This table contains calculated values of minimum direct gaps for 11 crystals of four elements. The calculations used PBE and were carried out in CP2K. Mean atomic mass is listed for reference. It is determined by the formula and not by the calculations.

| crystal | minimum direct gap (eV) | mean atomic mass (u) |
|---|---|---|
| AlGa3As2P2 (P3m1) | 0.75 | 55.99 |
| AlGaCdS4 (P2) | 2.39 | 48.19 |
| ScAl2GaN4 (R-3m) | 2.20 | 28.08 |
| Pb4TeSe2S (C2/m) | 0.42 | 143.30 |
| HfAg2MoO6 (R-3) | 1.02 | 58.62 |
| CsScHf2O6 (P4/mmm) | 2.08 | 63.08 |
| BaTi2PbO6 (P4mm) | 2.12 | 53.63 |
| TiSi2CO8 (P3) | 3.72 | 20.34 |
| Cs3RbPt2Cl12 (P-4m2) | 1.98 | 72.21 |
| Li2TaVS6 (R3) | 0.64 | 43.81 |
| LiNbWO6 (R3) | 2.89 | 42.19 |

In general, where the mean atomic mass is higher, the minimum direct gap is smaller. Compare CsScHf2O6 (mean atomic mass 63.08 u, minimum direct gap 2.08 eV) with Li2TaVS6 (mean atomic mass 43.81 u, minimum direct gap 0.64 eV). Here the crystal with the higher mean atomic mass has the larger minimum direct gap. Another exception occurs for Cs3RbPt2Cl12 relative to AlGa3As2P2. Mean atomic mass: 72.21 u for Cs3RbPt2Cl12, 55.99 u for AlGa3As2P2, so the mean atomic mass of Cs3RbPt2Cl12 is higher. Minimum direct gap: 1.98 eV for Cs3RbPt2Cl12, 0.75 eV for AlGa3As2P2, so the minimum direct gap of Cs3RbPt2Cl12 is larger.

These results do not establish that all listed crystals can be made, and some of them exist only on paper.